# Ionisation energy and band gap of films that contain aluminium

The table holds calculated ionisation energy and band gap. It covers 16 films that contain aluminium. The calculations used PBE0@PBE in GPAW 26.7.0. The geometries come from an earlier relaxation with r2SCAN.

```
crystal,crystal structure,film,ionisation energy (eV),band gap (eV)
Li5AlO4(010),Pmmn,12.8 Å,6.506,5.386
AlN(110),zinc blende,12.4 Å,6.970,4.745
Ga3AlN4(010),Cm,7.9 Å,6.968,3.905
Al2SiGeO7(010),Cm,3.9 Å,7.454,3.763
Al2Se3(010),Cc,10.0 Å,6.939,3.460
Al2BAsP2(100),Imm2,3.7 Å,6.566,3.397
Ga3AlAs4(11-20),P3m1,4.0 Å,6.359,3.273
Al2GaInSbAs3(010),Cm,4.2 Å,6.031,2.997
Al2InP3(11-20),P3m1,8.0 Å,6.372,2.809
Al4SbAs2P(11-20),P3m1,8.2 Å,5.858,2.629
AlAs(110),zinc blende,8.0 Å,6.150,2.489
Al2GaAs3(11-20),P3m1,8.0 Å,6.006,2.455
Al2GaInN4(100),I-4,6.8 Å,5.987,1.946
Al3As2P(010),Imm2,6.0 Å,6.361,1.838
Al2SbAs(11-20),R3m,10.5 Å,5.669,1.765
AlGaInAs3(010),Imm2,6.2 Å,5.760,1.583
```

There is a positive tendency. Where the ionisation energy is higher, the band gap is mostly larger too. Not every pair fits. For Al3As2P(010) the ionisation energy is 6.361 eV and the band gap is 1.838 eV. For Al4SbAs2P(11-20) they are 5.858 eV and 2.629 eV. The band gap of Al3As2P(010) is smaller, although its ionisation energy is higher. The ionisation energy is almost equal for Li5AlO4(010) (6.506 eV) and Al2BAsP2(100) (6.566 eV). The band gap is not: 5.386 eV against 3.397 eV.